**Crystals that contain nitrogen: minimum direct gap and mean nearest-neighbour distance**

Below are calculated minimum direct gap and mean nearest-neighbour distance for 14 crystals that contain nitrogen. The values come from r2SCAN calculations run in VASP.

```
crystal            minimum direct gap (eV)  mean nearest-neighbour distance (Å)
AlBN2 (P-4m2)                        3.626                                1.695
HfGe5N8 (I-4)                        1.883                                1.856
Sn3N4 (P6_3/m)                       0.541                                2.032
AlHgNO (Pmma)                        2.276                                1.862
YSc4AlN6 (P2/m)                      0.561                                2.220
GaN (P6_3/mmc)                       1.843                                1.913
SrCa2AsN (P4/mmm)                    0.652                                2.616
Mg2Ge2N3Cl3 (R3)                     2.234                                2.098
AlGa2N3 (R3)                         3.072                                1.913
SrSi6N8 (Imm2)                       4.109                                1.776
Hf2N2O (Cc)                          2.819                                2.046
LiGe2N3 (Cmc2_1)                     3.474                                1.875
Ta3N5 (Imm2)                         1.773                                2.018
Ga5P4N (Imm2)                        0.675                                2.204
```

Of all entries, the minimum direct gap is largest for SrSi6N8, at 4.109 eV, and smallest for Sn3N4, at 0.541 eV. Minimum direct gap and mean nearest-neighbour distance mostly move in opposite directions in this set. AlGa2N3 has a larger minimum direct gap than HfGe5N8, 3.072 eV against 1.883 eV, but a larger mean nearest-neighbour distance, 1.913 Å against 1.856 Å. This runs against the trend.